The table lists the band gap, effective electron mass and effective hole mass of 8 crystals of two elements, calculated with WC in FLEUR MaX-R8.1. These calculations start from structures relaxed with another method, r2SCAN. Unlike the other columns, the mean atomic mass comes directly from the formula, not from the calculations.

| crystal | band gap (eV) | electron mass (mₑ) | mean atomic mass (u) | hole mass (mₑ) |
|---|---|---|---|---|
| PbS (P6_3/mmc) | 1.33 | 0.27 | 119.63 | 0.277 |
| CsF (rock salt) | 5.38 | 0.41 | 75.95 | 1.935 |
| CdS (wurtzite) | 1.01 | 0.11 | 72.23 | 0.308 |
| BAs (zinc blende) | 1.10 | 0.29 | 42.87 | 0.229 |
| CaCl2 (rutile) | 5.25 | 0.92 | 36.99 | 2.128 |
| AlP (wurtzite) | 1.84 | 0.32 | 28.98 | 0.444 |
| BP (zinc blende) | 1.15 | 0.31 | 20.89 | 0.279 |
| BN (zinc blende) | 4.34 | 0.38 | 12.41 | 0.521 |

Where the effective hole mass is larger, the effective electron mass is usually larger too. Compare CdS and BAs: the effective hole mass is 0.308 mₑ for CdS and 0.229 mₑ for BAs, yet the effective electron mass of CdS, 0.11 mₑ, is smaller than that of BAs, 0.29 mₑ. The 3 crystals that contain boron have a mean effective hole mass of 0.343 mₑ, the others a mean of 1.018 mₑ.